Poisson's ratio and formation energy for crystals that contain sulfur

This table holds calculated Poisson's ratio and formation energy of 11 crystals that contain sulfur. Method: SevenNet-l3i5, program: SevenNet.

| crystal | structure | Poisson's ratio | formation energy (eV/atom) |
|---|---|---|---|
| Pt4SeS3 | Pm-3m | 0.417 | 0.12 |
| MnCd4S5 | P3m1 | 0.381 | -0.63 |
| Cd6TeSe2S3 | Cm | 0.366 | -0.59 |
| GaCuHg2S4 | Aem2 | 0.354 | -0.35 |
| Na3NbS4 | P-43m | 0.352 | -1.07 |
| CoNi2Sn2S2 | C2/m | 0.342 | -0.38 |
| Mg6Se5S | R3 | 0.331 | -1.28 |
| Zn2SeS | P-4m2 | 0.326 | -0.76 |
| Cd2TeS | P4/mmm | 0.319 | -0.33 |
| Li2TaNbS6 | R-3 | 0.268 | -0.94 |
| Ge8Te3Se2S3 | C2/m | 0.217 | -0.14 |

Of all crystals here, Pt4SeS3 has the highest Poisson's ratio and Ge8Te3Se2S3 the lowest. Sorting by the Poisson's ratio leaves the formation energy without a clear pattern. GaCuHg2S4 and Na3NbS4 have nearly the same Poisson's ratio, 0.354 and 0.352, but their formation energy differs clearly: -0.35 eV/atom against -1.07 eV/atom.